Listed here are the change in volume per atom and distance to the site's neighbours of 17 point defects in crystals that contain antimony. Each value was computed with PBEsol in the unnamed plane-wave code.

```
crystal	crystal structure	defect	change in volume (%)	mean distance to neighbours (Å)
Ga3SbAs2	P3m1	25% C	-8.8	2.206
CuSbS2	Pnma	Cr-doped, cell of 32 atoms	0.7	2.340
Al4SbAs3	P-42m	6.25% Si, +1.5% biaxial strain in the (001) plane	-0.6	2.470
Mo6SbS8	R-3	6.25% Cl	1.3	2.521
Ga2SbAs	Pmm2	16.7% Sn	1.7	2.602
In3Sb2P	P3m1	12.5% Ge	-1.9	2.605
HfTi2Pt4Sb4	I-42m	Ta-doped, cell of 44 atoms	0.4	2.619
Ga4GeSb2Se	I-42m	Bi-doped, cell of 40 atoms	0.6	2.685
AlIn4Sb5	Cm	Ge-doped, cell of 30 atoms	-0.6	2.712
Ga4CdSb4Se	R3m	Te-doped, cell of 30 atoms	1.1	2.748
Bi3SbSe3	P2_1/m	As-doped, cell of 28 atoms	0.3	2.793
Hf3W3Sb2	R32	25% Ge	-1.5	2.868
ZnHgSn2Sb4	I-4	12.5% Tl	0.7	2.876
Sb	R-3m	6.25% Au	-5.1	2.902
GaInSb2	R3m	6.25% Te	1.1	2.903
K5CuSb2	R-3m	25% Pb, +1.2% biaxial strain in the (0001) plane	1.0	2.944
Ge2BiSb3Te8	P1	Mg-doped, cell of 28 atoms	-0.5	3.001
```

- The change in volume per atom and the distance to the site's neighbours show no clear relation here.
- The mean distance to the site's neighbours is 2.426 Å for the 3 crystals that contain arsenic and 2.751 Å for the rest.
- Of these crystals, Mg-doped Ge2BiSb3Te8 has the largest distance to the site's neighbours, at 3.001 Å. Ga3SbAs2 with 25% C has the smallest distance to the site's neighbours, at 2.206 Å.